## Calculated maximum atomic spin moment and maximum gap near the Fermi level of point defects in crystals that contain manganese

Calculations with LDA in SIESTA gave the maximum atomic spin moment and maximum gap near the Fermi level of 6 point defects in crystals that contain manganese. These values are collected in the table. All structures had first been relaxed with PBEsol.

```
crystal     crystal structure                                                defect  max. spin moment of an atom (μB)  max. gap near the Fermi level (eV)
CsKMnH6                 F-43m                            Cr-doped, cell of 36 atoms                               2.9                               1.871
MnCdTe2                    Cm  Te vacancy (next to 1 Cd and 3 Mn), cell of 31 atoms                               4.6                               0.792
MnNiF4                   Cmmm                            Cu-doped, cell of 24 atoms                               4.4                               0.465
MnZnAl4Te8                 C2                     Li interstitial, cell of 29 atoms                               4.2                               0.439
MgMnS3                    R-3                            Cr-doped, cell of 30 atoms                               2.5                               0.327
MnZnS2                   P3m1                            Sn-doped, cell of 36 atoms                               4.4                               0.236
```

No clear trend links the maximum atomic spin moment to the maximum gap near the Fermi level in these crystals. In maximum atomic spin moment, the Te vacancy in MnCdTe2 leads the table with 4.6 μB. Cr-doped MgMnS3 comes last with 2.5 μB.